Below are 8 crystals that contain tantalum. Their band gaps come from calculations with G0W0@PBEsol, run in VASP. These results rest on structures relaxed with r2SCAN, which is another method than the one used here. One column needs no calculation at all. The mean atomic mass comes straight from the chemical formula.

| crystal | band gap (eV) | mean atomic mass (u) |
|---|---|---|
| TaIrGe (half-Heusler) | 1.27 | 148.60 |
| TaV (CsCl type) | 0.00 | 115.95 |
| TaC (WC type) | 0.00 | 96.48 |
| Ta3NbO10 (P1) | 4.38 | 56.84 |
| KTaO3 (cubic perovskite) | 3.37 | 53.61 |
| K2TaNbO6 (P4/mmm) | 2.76 | 44.80 |
| K2TaNbO6 (Fm-3m) | 3.02 | 44.80 |
| TaNbAl2O8 (Cm) | 5.83 | 37.98 |

The 5 crystals that contain oxygen have a mean band gap of 3.87 eV. For the rest, the mean is 0.42 eV. Compare the columns for mean atomic mass and band gap. Where the mean atomic mass is higher, the band gap is mostly smaller. The tendency does not hold everywhere. Take Ta3NbO10 and K2TaNbO6 (P4/mmm). The mean atomic mass of Ta3NbO10 is 56.84 u and that of K2TaNbO6 (P4/mmm) is 44.80 u, so Ta3NbO10 has the higher mean atomic mass. Even so, the band gap of Ta3NbO10 is larger than that of K2TaNbO6 (P4/mmm), 4.38 eV compared with 2.76 eV. Calculations of this kind do not show whether all of these crystals can be made. Some of them exist only on paper.